Entropy at 298 K, shear modulus and Poisson's ratio of crystals that contain calcium

For this exercise I calculated the entropy at 298 K, shear modulus and Poisson's ratio of 13 crystals that contain calcium with PET-OMAD-S, running UPET, and collected the results in the table below. The mean atomic mass column is taken from the formula, not from the calculations.

| crystal | entropy at 298 K (J/(K·mol of atoms)) | shear modulus (GPa) | mean atomic mass (u) | Poisson's ratio |
|---|---|---|---|---|
| Sr3CaO4 (Pm-3m) | 28 | 61 | 45.87 | 0.2321 |
| CaTl (CsCl type) | 48 | 16 | 122.23 | 0.3025 |
| Ca4TeSe3 (Pm-3m) | 37 | 30 | 65.60 | 0.2316 |
| CsCaF3 (cubic perovskite) | 34 | 30 | 46.00 | 0.2612 |
| CaPd2 (cubic Laves) | 38 | 40 | 84.31 | 0.3300 |
| Ca3PbTe4 (Pm-3m) | 44 | 23 | 104.73 | 0.2567 |
| CaCdC2O6 (R-3) | 19 | 33 | 27.25 | 0.3377 |
| SrCaMg4Sb4 (C2/m) | 37 | 26 | 71.20 | 0.2382 |
| SrCaO2 (P4/mmm) | 26 | 64 | 39.92 | 0.2310 |
| CaCd3O4 (Pm-3m) | 27 | 57 | 55.16 | 0.3074 |
| CaGe (Cmcm) | 35 | 35 | 56.35 | 0.2047 |
| CaPb3S4 (Pm-3m) | 41 | 28 | 98.74 | 0.2796 |
| CaCd2Sb2 (P-3m1) | 45 | 18 | 101.68 | 0.3163 |

As a rule, where the entropy at 298 K is higher, the mean atomic mass is higher too. There are exceptions, such as Sr3CaO4 and CaCd3O4: Sr3CaO4 has the higher entropy at 298 K (28 J/(K·mol of atoms) against 27 J/(K·mol of atoms)), yet its mean atomic mass is lower (45.87 u against 55.16 u). Among the 4 crystals that contain oxygen, the entropy at 298 K averages 25 J/(K·mol of atoms). The remaining crystals average 40 J/(K·mol of atoms).